This entry covers 15 crystals of space group P3m1. Their band gaps come from WC calculations run in ABINIT 10.8.3. Each crystal structure had first been relaxed with PBEsol, and these calculations build on that. The column for the mean atomic mass is taken from the formula rather than from the calculations.

| crystal | mean atomic mass (u) | band gap (eV) |
|---|---|---|
| InNi2Au2Pd2Ge | 114.0 | 0.00 |
| YAlO3 | 32.8 | 2.86 |
| BaSrPbF6 | 60.7 | 4.84 |
| MgHg2S3 | 86.9 | 0.19 |
| NbSiC2 | 36.3 | 0.00 |
| ScGa2InO6 | 39.5 | 1.93 |
| NiAuPdGe | 108.7 | 0.00 |
| Al2PN | 24.7 | 0.00 |
| Ga3AlN4 | 36.5 | 2.32 |
| MgZn2S3 | 41.9 | 2.22 |
| MgZn3O4 | 35.6 | 1.10 |
| LaYO3 | 55.2 | 4.00 |
| MgCd2S3 | 57.6 | 1.46 |
| CsTiTlF6 | 55.5 | 4.14 |
| IrRu3 | 123.9 | 0.00 |

No clear link between the mean atomic mass and the band gap shows up in these results. In the series MgZn2S3 2.22 eV, MgCd2S3 1.46 eV, MgHg2S3 0.19 eV, only one element changes, moving down its group, and the band gap goes down at every step. With a mean atomic mass of 36.3 u, NbSiC2 is very close to Ga3AlN4 at 36.5 u. In band gap, however, the two are well apart, at 0.00 eV and 2.32 eV. These results do not settle whether each crystal can be made in practice, and some of the crystals are purely hypothetical.